Crystals of space group Cmc2_1, calculated band gaps

Set: 9 crystals of space group Cmc2_1. Quantities: band gaps. Source: PBEsol calculations in Quantum ESPRESSO. Structures come from an earlier relaxation with PBE. Mean atomic mass is a property of the formula, not an output of the calculations.

```
crystal   band gap (eV)  mean atomic mass (u)
Al2InAs3          0.887                  65.6
PdPt2Se3          0.000                 122.2
Bi2SiO5           2.632                  65.8
TaAlO4            3.405                  45.3
Al2InP3           1.704                  43.6
Al2InN3           2.075                  35.1
MoAsP             0.000                  67.3
Hf2N2O            3.328                  80.2
SiSb2O5           2.544                  44.0
```

No clear trend links the mean atomic mass to the band gap here. One element changes down a group: Al2InN3 2.075 eV, Al2InP3 1.704 eV, Al2InAs3 0.887 eV. The band gap falls at each step. Mean band gap: 2.977 eV for the 4 crystals that contain oxygen, 0.933 eV for the others.